Calculations with LDA in SIESTA gave the maximum atomic spin moments listed here. The table holds 10 crystals that contain iron. These calculations start from structures relaxed with PBE. The mean atomic mass does not depend on the method. It follows from the formula.

```
crystal        structure  max. spin moment of an atom (μB)  mean atomic mass (u)
Fe4C               Pm-3m                               3.0                 47.08
FeAuSeO           P4/nmm                               3.3                 86.95
FeNi3Pd3Pt         P-4m2                               3.2                 93.28
MnFe2Co2Ni7         Pmmm                               2.9                 57.95
FeO                 R-3m                               3.3                 35.92
Fe2Ni8PdPt            Pm                               2.9                 73.56
Zn2Fe3RuGe2         I4mm                               1.7                 68.08
HfFe2        cubic Laves                               1.8                 96.73
FeNi2               Cmcm                               2.7                 57.74
BaFe2S4             I4/m                               2.5                 53.89
```

Is mean atomic mass related to maximum atomic spin moment in this table? Not in any clear way.